## Crystals of space group P4/mmm that contain carbon: basal-plane product of resistivity and mean free path, longitudinal speed of sound and lattice parameter c

We start from a table of 17 crystals of space group P4/mmm that contain carbon. The columns give the basal-plane product of resistivity and mean free path, longitudinal speed of sound and lattice parameter c, which were obtained from PBEsol calculations run in the unnamed code.

```
crystal	basal-plane product of resistivity and mean free path (×10⁻¹⁶ Ω m²)	longitudinal speed of sound (km/s)	c (Å)
TiVC2	10.1	10.324	4.19
TiNbC2	9.7	9.533	4.36
TiNbCN	7.2	9.323	4.31
ZrVC2	12.5	8.883	4.38
TiTaC2	9.3	7.844	4.37
TiTaCN	7.2	7.561	4.33
HfNbC2	10.6	7.318	4.52
ZrTaCN	7.9	7.159	4.47
ZrHfCN	11.7	7.138	4.58
HfNbCN	7.6	7.095	4.51
ZrHfC2	30.2	7.017	4.64
HfTiCO	7.6	6.864	4.48
HfTiPC	13.1	6.529	4.68
HfTaC2	10.2	6.496	4.51
HfTiAsC	13.6	5.926	4.77
ZrHfAsC	12.8	5.834	5.05
Zr2Hf2C	11.4	4.818	4.63
```

In the sequence TiVC2 10.1 ×10⁻¹⁶ Ω m², TiNbC2 9.7 ×10⁻¹⁶ Ω m², TiTaC2 9.3 ×10⁻¹⁶ Ω m², only one element is replaced by the next one down its group, and each step lowers the basal-plane product of resistivity and mean free path. In most rows, the lattice parameter c is larger when the basal-plane product of resistivity and mean free path is larger. This is a tendency rather than a strict rule.

Compare TiVC2 and HfNbCN. TiVC2 has the larger basal-plane product of resistivity and mean free path, 10.1 ×10⁻¹⁶ Ω m² against 7.6 ×10⁻¹⁶ Ω m². But its lattice parameter c, 4.19 Å, is smaller than the 4.51 Å of HfNbCN. Splitting the table helps here. The 6 crystals that contain zirconium average 14.4 ×10⁻¹⁶ Ω m² in basal-plane product of resistivity and mean free path, while the rest average 9.7 ×10⁻¹⁶ Ω m².